What follows are the calculated band gap and bulk modulus of 8 crystals that contain antimony. The method was PBE+D3(BJ), and the program was VASP.

| crystal | band gap (eV) | bulk modulus (GPa) |
|---|---|---|
| BiSbBr6 (R3) | 2.38 | 11.19 |
| InSbI3Cl3 (P3) | 1.96 | 11.38 |
| BiSbI6 (R3) | 2.13 | 11.84 |
| Mg2SbBr (R3m) | 0.00 | 23.64 |
| AgSbI4 (P3m1) | 0.00 | 29.89 |
| Sb2Se3 (R-3m) | 0.00 | 41.49 |
| SbAsI3Cl3 (P3) | 2.41 | 6.65 |
| InSb (wurtzite) | 0.00 | 41.53 |

Crystals that contain iodine number 4 here. They have a mean band gap of 1.62 eV, while the others have one of 0.59 eV. Crystals with a larger band gap tend to have a lower bulk modulus. The tendency does not hold for BiSbI6 and InSbI3Cl3. Of the two, BiSbI6 has the larger band gap, at 2.13 eV compared with 1.96 eV. But its bulk modulus of 11.84 GPa is higher than the 11.38 GPa of InSbI3Cl3.

A known trait of PBE+D3(BJ) is that its band gaps are usually smaller than measured ones.